Crystals of space group C2/m that contain platinum: calculated lattice parameter b, lattice parameter c and Fermi velocity

We computed the lattice parameter b, lattice parameter c and Fermi velocity of 7 crystals of space group C2/m that contain platinum with PBE in GPAW. The values are listed below.

| crystal | b (Å) | c (Å) | mean Fermi velocity (×10⁵ m/s) |
|---|---|---|---|
| Cu2PdPt | 2.74 | 4.7326 | 6.0 |
| Al3Pt | 3.12 | 4.6460 | 7.9 |
| FeNi2Pt | 2.65 | 4.5164 | 2.4 |
| CoNi2Pt | 2.63 | 4.4739 | 2.6 |
| CoPt | 2.70 | 4.5964 | 3.2 |
| AlCu2Pt | 2.80 | 4.3796 | 8.3 |
| MnNi2Pt | 2.71 | 4.5109 | 2.5 |

Of all entries, AlCu2Pt shows the highest Fermi velocity, at 8.3 ×10⁵ m/s, while FeNi2Pt shows the lowest Fermi velocity, at 2.4 ×10⁵ m/s. In most cases, a higher Fermi velocity goes together with a larger lattice parameter b.

The trend does not hold for CoNi2Pt and FeNi2Pt. Although CoNi2Pt has the higher Fermi velocity of the two (2.6 ×10⁵ m/s against 2.4 ×10⁵ m/s), its lattice parameter b is smaller than that of FeNi2Pt (2.63 Å against 2.65 Å). The 3 crystals that contain nickel have a mean Fermi velocity of 2.5 ×10⁵ m/s, compared with 6.4 ×10⁵ m/s for the remaining crystals.